The values in the following table are density and mean nearest-neighbour distance for 14 crystals of space group P3m1, all computed with PET-OMat-S+D3(BJ) in UPET 0.3.1.

```json
[
  {"crystal": "W2Te3Se", "density (g/cm³)": 9.9, "mean nearest-neighbour distance (Å)": 2.66},
  {"crystal": "WMo3Se4S4", "density (g/cm³)": 6.8, "mean nearest-neighbour distance (Å)": 2.45},
  {"crystal": "In8P3N5", "density (g/cm³)": 5.9, "mean nearest-neighbour distance (Å)": 2.27},
  {"crystal": "ZnCdHgS3", "density (g/cm³)": 5.6, "mean nearest-neighbour distance (Å)": 2.44},
  {"crystal": "Ga3InTe4", "density (g/cm³)": 5.6, "mean nearest-neighbour distance (Å)": 2.63},
  {"crystal": "In2SbAs", "density (g/cm³)": 5.6, "mean nearest-neighbour distance (Å)": 2.71},
  {"crystal": "Cd2TeS", "density (g/cm³)": 5.4, "mean nearest-neighbour distance (Å)": 2.61},
  {"crystal": "HfSnS4", "density (g/cm³)": 5.3, "mean nearest-neighbour distance (Å)": 2.56},
  {"crystal": "GaIn3Se3S", "density (g/cm³)": 5.2, "mean nearest-neighbour distance (Å)": 2.59},
  {"crystal": "GaInAsP", "density (g/cm³)": 5.0, "mean nearest-neighbour distance (Å)": 2.44},
  {"crystal": "MgZnCd2Se4", "density (g/cm³)": 4.9, "mean nearest-neighbour distance (Å)": 2.55},
  {"crystal": "Be3HgSeS3", "density (g/cm³)": 4.9, "mean nearest-neighbour distance (Å)": 2.15},
  {"crystal": "BaBeTe2", "density (g/cm³)": 4.8, "mean nearest-neighbour distance (Å)": 2.66},
  {"crystal": "Be2SbI", "density (g/cm³)": 4.6, "mean nearest-neighbour distance (Å)": 2.41}
]
```

W2Te3Se has the highest density here, at 9.9 g/cm³, and Be2SbI the lowest, at 4.6 g/cm³. Knowing the density of a crystal here says little about its mean nearest-neighbour distance.